Calculated work function, surface energy and mean nearest-neighbour distance for films that contain antimony

The table lists work function, surface energy and mean nearest-neighbour distance for 11 films that contain antimony, calculated with PBEsol in the unnamed plane-wave code.

```
crystal            crystal structure    film  work function (eV)  surface energy (J/m²)  mean nearest-neighbour distance (Å)
LaSb(001)                  rock salt   6.5 Å               3.791                   0.57                               3.1665
SrCu2Sb2(110)                 P4/nmm   4.5 Å               3.894                   0.65                               2.6503
HfTiCo2Sb2(11-20)                R3m   6.3 Å               4.219                   2.02                               2.4656
Ti2GaPt2Sb(110)                I-42d   8.6 Å               4.257                   1.83                               2.5283
In2Au3Sb5(11-20)                 R3m   6.7 Å               4.540                   0.26                               2.7228
RhSb2(001)                    P2_1/c   9.0 Å               4.578                   1.01                               2.5551
Ga3In2Sb5(11-20)                 R3m   6.7 Å               4.603                   0.50                               2.6976
Ga2SbAs(11-20)                   R3m   6.2 Å               4.782                   0.60                               2.4969
La2SbTe3(100)                 P4/nmm   4.4 Å               5.109                   0.63                               3.0802
Rb2SbCl6(111)                  Fm-3m  17.5 Å               5.258                   0.06                               2.7285
SbO2(001)                       C2/c  11.8 Å               5.330                   1.23                               1.9734
```

No clear relation between surface energy and work function is seen in this table. The largest work function in the table belongs to SbO2(001) (5.330 eV), the smallest to LaSb(001) (3.791 eV).